### Crystals that contain carbon and their calculated Fermi velocity and density of states near the Fermi level

This table reports calculated Fermi velocity and density of states near the Fermi level for 7 crystals that contain carbon. The calculations were made with r2SCAN in VASP 6.6.1. Before these calculations, I relaxed the crystal structures with PBE. The mean atomic mass is fixed by the formula of each crystal and is therefore not a calculated result.

```
crystal          mean Fermi velocity (×10⁵ m/s)  DOS within 0.2 eV of the Fermi level (states/eV per atom)  mean atomic mass (u)
NbSiC2 (R3m)                                3.4                                                       0.44                 36.25
NbSiC2 (P-4m2)                              3.4                                                       0.65                 36.25
NbVSiC (R3m)                                3.6                                                       0.89                 45.99
VWCN (R3m)                                  4.5                                                       0.44                 65.20
ZrTaC2 (P4/mmm)                             7.9                                                       0.27                 74.05
VInSnC (P3m1)                               4.1                                                       0.49                 74.12
HfNbCN (R3m)                                6.7                                                       0.32                 74.35
```

As a tendency, the mean atomic mass and the Fermi velocity rise together: the crystals whose mean atomic mass is higher are mostly those whose Fermi velocity is higher. Compared with VWCN, VInSnC has a higher mean atomic mass, 74.12 u against 65.20 u. Its Fermi velocity, however, is lower: 4.1 ×10⁵ m/s for VInSnC and 4.5 ×10⁵ m/s for VWCN. Averaged over the 3 crystals that contain silicon, the Fermi velocity is 3.5 ×10⁵ m/s. For the rest of the table, the mean is 5.8 ×10⁵ m/s.